Table: minimum direct gaps of crystals of four elements

For 11 crystals of four elements, the table lists minimum direct gaps. These are calculated values, obtained with SCAN in VASP. I should mention that the crystal structures were relaxed beforehand with PBE, not with the method used here. I worked out the mean atomic mass from each formula, so it isn't a product of the calculations.

```
crystal    structure  minimum direct gap (eV)  mean atomic mass (u)
Y3Sc3InN7        R3m                     1.40                    44
YSc2AlN4        C2/m                     1.63                    33
LaSc2BiO6        R32                     2.05                    53
LaGa2BiO6        R32                     2.64                    58
Ca2TiSnO6     P4/mmm                     2.90                    34
Li2TiMoO6         R3                     3.03                    25
KLiTa2O6          R3                     3.13                    50
Li2CdSiO4     C222_1                     3.29                    27
Zr2HfTiO8      P-42m                     3.80                    45
TaNbAl2O8         Cm                     4.33                    38
LaLuAl2O6        R32                     5.53                    46
```

I can't see any clear relation between mean atomic mass and minimum direct gap in this table. LaLuAl2O6 has the largest minimum direct gap in the table, at 5.53 eV, and Y3Sc3InN7 the smallest, at 1.40 eV. The 3 crystals that contain scandium have a mean minimum direct gap of 1.69 eV, compared with 3.58 eV for the rest.